# Films with (11-20) faces that contain oxygen: computed band gap, surface energy, ionisation energy and electron affinity

This table lists the band gap, surface energy, ionisation energy and electron affinity of 11 films with (11-20) faces that contain oxygen. All values were calculated with PBE in Quantum ESPRESSO.

| crystal | crystal structure | film | band gap (eV) | surface energy (J/m²) | ionisation energy (eV) | electron affinity (eV) |
|---|---|---|---|---|---|---|
| Al2O3(11-20) | R3m | 10.6 Å | 3.291 | 1.4 | 6.69 | 3.401 |
| LuAlO3(11-20) | R3c | 7.9 Å | 3.651 | 1.3 | 6.20 | 2.551 |
| Mg3ZnO4(11-20) | P3m1 | 4.9 Å | 2.293 | 1.2 | 5.37 | 3.072 |
| AlAgO2(11-20) | R-3m | 7.3 Å | 1.393 | 1.1 | 5.22 | 3.827 |
| MgZnO2(11-20) | P-6m2 | 5.3 Å | 1.369 | 1.0 | 4.96 | 3.595 |
| ScZnInO4(11-20) | R3m | 8.6 Å | 1.786 | 1.0 | 5.39 | 3.608 |
| CuScO2(11-20) | P6_3/mmc | 6.5 Å | 2.258 | 0.9 | 4.46 | 2.203 |
| GaInCu2O4(11-20) | P-3m1 | 8.0 Å | 0.229 | 0.7 | 4.63 | 4.399 |
| Li2TaNbO6(11-20) | R-3 | 5.2 Å | 3.641 | 0.7 | 6.65 | 3.013 |
| MgBeO2(11-20) | P3m1 | 7.6 Å | 3.413 | 0.6 | 5.34 | 1.926 |
| ZnCdO2(11-20) | P3m1 | 3.4 Å | 1.462 | 0.5 | 5.87 | 4.412 |

Crystals with a larger electron affinity tend to have a smaller band gap. Take Al2O3(11-20) and CuScO2(11-20). The electron affinity of Al2O3(11-20) is larger, 3.401 eV against 2.203 eV. But its band gap is larger, 3.291 eV against 2.258 eV. The largest band gap belongs to LuAlO3(11-20) (3.651 eV). The smallest band gap belongs to GaInCu2O4(11-20) (0.229 eV).